Table: band gaps for crystals of space group P2_13

For 9 crystals of space group P2_13, the band gaps were computed with revTPSS in VASP. The table shows them. The crystal structures had been relaxed with PBEsol before these calculations. Unlike the other columns, the mean atomic mass follows directly from the formula.

```
crystal   band gap (eV)  mean atomic mass (u)
SiO2               6.04                  20.0
NiSi               0.00                  43.4
CoSi               0.00                  43.5
SnSO               0.34                  55.6
TcSi               0.00                  62.5
RuSi               0.26                  64.6
Hg3PClO4           2.62                  81.4
PdGe               0.00                  89.5
Hg3PIO4            1.92                  91.5
```

Sorting by band gap does not sort the mean atomic mass in any recognizable way. The mean band gap is 2.73 eV for the 4 crystals that contain oxygen and 0.05 eV for the remainder.